## A table of crystals of four elements and their elastic constant C13, static permittivity and Young's modulus

For a first look at crystals of four elements, the table shows the elastic constant C13, static permittivity and Young's modulus of 10 of them, as calculated with PBEsol in VASP.

```
crystal     structure  C13 (GPa)  static relative permittivity  Young's modulus (GPa)
LiMgAlF6         P312       58.7                             6                 138.25
BaSrIN            R3m       25.1                            20                  56.20
ScAl2GaN4         R3m       87.8                            32                 388.36
KHgAs3O6           R3       18.0                            13                  22.11
Mg2AlCuTe4      I-42m       38.1                            10                  43.26
NaLiLu2O4       I-4m2       75.1                            22                 181.13
Ba3HfSn2O9      P-3m1       96.6                            24                 246.18
Mg6TeSeO12        R-3       83.2                             9                 189.45
Li3NbTe3Se        R3m        7.9                             5                   9.88
K2MgH2F2       I4/mmm       16.9                             7                  53.66
```

Of all the crystals in the table, ScAl2GaN4 has the highest Young's modulus, 388.36 GPa, and Li3NbTe3Se has the lowest, 9.88 GPa. As a general tendency, the elastic constant C13 is higher where the Young's modulus is higher. BaSrIN and Mg2AlCuTe4 go against this. With 56.20 GPa, BaSrIN has the higher Young's modulus (for Mg2AlCuTe4 it is 43.26 GPa), but the elastic constant C13 of BaSrIN, 25.1 GPa, is lower than that of Mg2AlCuTe4, 38.1 GPa.